**Data: maximum atomic spin moment and gap between filled and empty levels of point defects in crystals that contain sulfur**

For each of 6 point defects in crystals that contain sulfur, the table gives maximum atomic spin moment and gap between filled and empty levels. These are HSEsol results obtained with VASP 6.6.1. Structures: relaxed with PBE prior to these calculations.

```
crystal  crystal structure                                                             defect  max. spin moment of an atom (μB)  gap between filled and empty levels (eV)
MoSeS                    –                                  Ta-doped, sheet, cell of 36 atoms                               0.1                                      0.37
ZrHf2S6                  –         S vacancy (next to 2 Hf and 1 Zr), sheet, cell of 26 atoms                               0.2                                      0.35
MgHgS2                 R3m                                       Mg vacancy, cell of 27 atoms                               0.2                                      0.29
ZnIn2S4                  –                                Zn vacancy, sheet, cell of 27 atoms                               0.4                                      0.10
ZnCdSeS               P3m1  N-doped, −1% biaxial strain in the (0001) plane, cell of 36 atoms                               0.2                                      0.09
CdHgSeS                R3m                                       Hg vacancy, cell of 27 atoms                               0.1                                      0.06
```

Of the crystals listed, Ta-doped MoSeS has the largest gap between filled and empty levels and the Hg vacancy in CdHgSeS the smallest. For these crystals, gap between filled and empty levels and maximum atomic spin moment are not related in any evident way.